### Crystals of space group P4/nmm: volume per atom, band gap and formation energy

For each of 10 crystals of space group P4/nmm, the table gives the volume per atom, band gap and formation energy as calculated with TPSS in VASP.

```json
[
  {"crystal": "KLiTe", "volume per atom (Å³)": 30.712, "band gap (eV)": 2.68, "formation energy (eV/atom)": -1.1421},
  {"crystal": "CsLiTe", "volume per atom (Å³)": 36.152, "band gap (eV)": 2.57, "formation energy (eV/atom)": -1.1379},
  {"crystal": "SrZnPF", "volume per atom (Å³)": 18.305, "band gap (eV)": 1.01, "formation energy (eV/atom)": -1.9240},
  {"crystal": "WO3", "volume per atom (Å³)": 14.218, "band gap (eV)": 0.51, "formation energy (eV/atom)": -2.0676},
  {"crystal": "TaMoN", "volume per atom (Å³)": 12.437, "band gap (eV)": 0.00, "formation energy (eV/atom)": -0.8051},
  {"crystal": "ThAl2Au2", "volume per atom (Å³)": 20.126, "band gap (eV)": 0.00, "formation energy (eV/atom)": -0.6952},
  {"crystal": "TaAlN", "volume per atom (Å³)": 13.126, "band gap (eV)": 0.00, "formation energy (eV/atom)": -0.5943},
  {"crystal": "TiTaN", "volume per atom (Å³)": 12.588, "band gap (eV)": 0.00, "formation energy (eV/atom)": -0.8156},
  {"crystal": "TaCrN", "volume per atom (Å³)": 11.092, "band gap (eV)": 0.00, "formation energy (eV/atom)": -0.7986},
  {"crystal": "TaNbN", "volume per atom (Å³)": 13.247, "band gap (eV)": 0.00, "formation energy (eV/atom)": -0.7259}
]
```

- On the whole, the volume per atom rises with the band gap.
- WO3 and ThAl2Au2 run against this: WO3 has the larger band gap (0.51 eV against 0.00 eV), yet its volume per atom is smaller, 14.218 Å³ against 20.126 Å³.
- Crystals that contain nitrogen (5 in the table) average 12.498 Å³ in volume per atom, and the rest 23.903 Å³.
- Values of volume per atom range from 11.092 Å³ for TaCrN to 36.152 Å³ for CsLiTe.